The table below lists the elastic constant C11 and static permittivity of 8 crystals that contain indium, all calculated with PBEsol in the unnamed plane-wave code.

<table>
<tr><th>crystal</th><th>C11 (GPa)</th><th>static relative permittivity</th></tr>
<tr><td>Sc3InN4 (R-3m)</td><td>411.0</td><td>47.30</td></tr>
<tr><td>Sc2GaInO6 (R3)</td><td>310.2</td><td>17.57</td></tr>
<tr><td>Mg2GaIn3O8 (R-3m)</td><td>238.8</td><td>10.21</td></tr>
<tr><td>YV2InO8 (I-4)</td><td>251.4</td><td>19.07</td></tr>
<tr><td>Sc4InN5 (I4/m)</td><td>379.7</td><td>42.89</td></tr>
<tr><td>Sc2AlInO6 (R3)</td><td>327.3</td><td>16.21</td></tr>
<tr><td>Mg2InAgS4 (I-42m)</td><td>73.7</td><td>8.16</td></tr>
<tr><td>KMg2InS4 (I-42m)</td><td>91.9</td><td>8.22</td></tr>
</table>

For the elastic constant C11, the extremes are Sc3InN4 (411.0 GPa) and Mg2InAgS4 (73.7 GPa), the former being the highest and the latter the lowest. The elastic constant C11 and the static permittivity tend to rise together: a higher elastic constant C11 mostly goes with a higher static permittivity. The trend does not hold for Sc2AlInO6 and YV2InO8. Although the elastic constant C11 of Sc2AlInO6 is higher (327.3 GPa against 251.4 GPa), its static permittivity of 16.21 is lower than the 19.07 of YV2InO8. Of the crystals in the table, 3 contain magnesium. Their elastic constant C11 averages 134.8 GPa, against 335.9 GPa for the others.